Calculations with PET-OMat-S in UPET give the maximum zone-centre phonon frequency without LO shift and volume per atom of the 9 crystals of space group P3m1 collected in the table.

| crystal | max. phonon at Γ, no LO shift (cm⁻¹) | volume per atom (Å³) |
|---|---|---|
| Cd6TeS5 | 278 | 27.701 |
| TiAlCu | 291 | 14.903 |
| Fe6Si3SnPb2 | 417 | 15.735 |
| AlBSb2 | 512 | 24.100 |
| ZrTiWN3 | 574 | 10.631 |
| EuSnN2 | 577 | 18.474 |
| HfSi4C5 | 875 | 11.587 |
| Ga2B2PN3 | 1079 | 10.399 |
| SiC2 | 1094 | 9.003 |

Looking down the column for volume per atom, we find the largest value for Cd6TeS5 (27.701 Å³) and the smallest for SiC2 (9.003 Å³). Crystals with a higher maximum zone-centre phonon frequency without LO shift mostly have a smaller volume per atom. Not every pair fits, however. For AlBSb2 and TiAlCu the maximum zone-centre phonon frequency without LO shift is 512 cm⁻¹ and 291 cm⁻¹, and the volume per atom is 24.100 Å³ and 14.903 Å³, so the higher maximum zone-centre phonon frequency without LO shift here goes with the larger volume per atom. Although ZrTiWN3 and EuSnN2 are almost alike in maximum zone-centre phonon frequency without LO shift (574 cm⁻¹ against 577 cm⁻¹), they are clearly apart in volume per atom, with 10.631 Å³ and 18.474 Å³. Dividing the table into the 3 crystals that contain silicon and those that do not gives mean volume per atom values of 12.108 Å³ and 17.701 Å³ respectively. These calculations cannot tell us whether every crystal listed can be made in practice, and several exist only on paper.